## Results for crystals with the fcc structure: product of resistivity and mean free path, volume per atom and Drude plasma energy

The table lists the product of resistivity and mean free path, volume per atom and Drude plasma energy of 6 crystals with the fcc structure, calculated with rSCAN in VASP.

```
crystal  resistivity × mean free path (×10⁻¹⁶ Ω m²)  volume per atom (Å³)  Drude plasma energy (eV)
Au                                             8.55                  17.5                       9.1
Al                                             5.30                  15.9                      12.4
Pt                                             3.62                  15.3                       8.8
Pd                                             4.43                  14.9                       7.3
Ir                                             3.74                  14.3                      10.7
Tc                                             3.48                  14.2                      10.7
```

A larger product of resistivity and mean free path generally goes with a larger volume per atom. Compare Pd and Pt. The product of resistivity and mean free path is larger for Pd (4.43 ×10⁻¹⁶ Ω m²) than for Pt (3.62 ×10⁻¹⁶ Ω m²), while the volume per atom is smaller for Pd (14.9 Å³) than for Pt (15.3 Å³).